### Films that contain oxygen, calculated mean nearest-neighbour distance and surface energy

Below are mean nearest-neighbour distance and surface energy of 12 films that contain oxygen. All values come from PET-OMAD-S calculations in UPET 0.3.1.

| crystal | crystal structure | film | mean nearest-neighbour distance (Å) | surface energy (J/m²) |
|---|---|---|---|---|
| Sc2TeSeO(11-20) | R3m | 3.7 Å | 2.315 | 0.523 |
| LaZnPO(101) | P4/nmm | 3.6 Å | 2.310 | 0.561 |
| ZrTi2O(100) | Cmmm | 7.0 Å | 2.107 | 1.692 |
| ZrO2(001) | I4_1/amd | 8.0 Å | 2.062 | 1.207 |
| SnO2(100) | P4_2/mnm | 4.8 Å | 2.014 | 1.282 |
| LiLaTiO4(100) | P4/nmm | 7.5 Å | 1.989 | 0.667 |
| TiO2(001) | rutile | 7.4 Å | 1.864 | 1.743 |
| MgAlGaO4(11-20) | R3m | 6.3 Å | 1.856 | 0.928 |
| LiCoO2(11-20) | P6_3mc | 5.7 Å | 1.839 | 2.131 |
| TaVO5(010) | P2_1/m | 7.4 Å | 1.770 | 0.565 |
| SiGeN2O(010) | Cm | 9.0 Å | 1.692 | 1.898 |
| SnSiO4(100) | I-4 | 7.9 Å | 1.683 | 0.389 |

Of the crystals listed, LiCoO2(11-20) has the highest surface energy (2.131 J/m²) and SnSiO4(100) the lowest surface energy (0.389 J/m²). No clear link between the surface energy and the mean nearest-neighbour distance appears here. LaZnPO(101) and TaVO5(010) have nearly the same surface energy (0.561 J/m² and 0.565 J/m²) but clearly different mean nearest-neighbour distance (2.310 Å and 1.770 Å).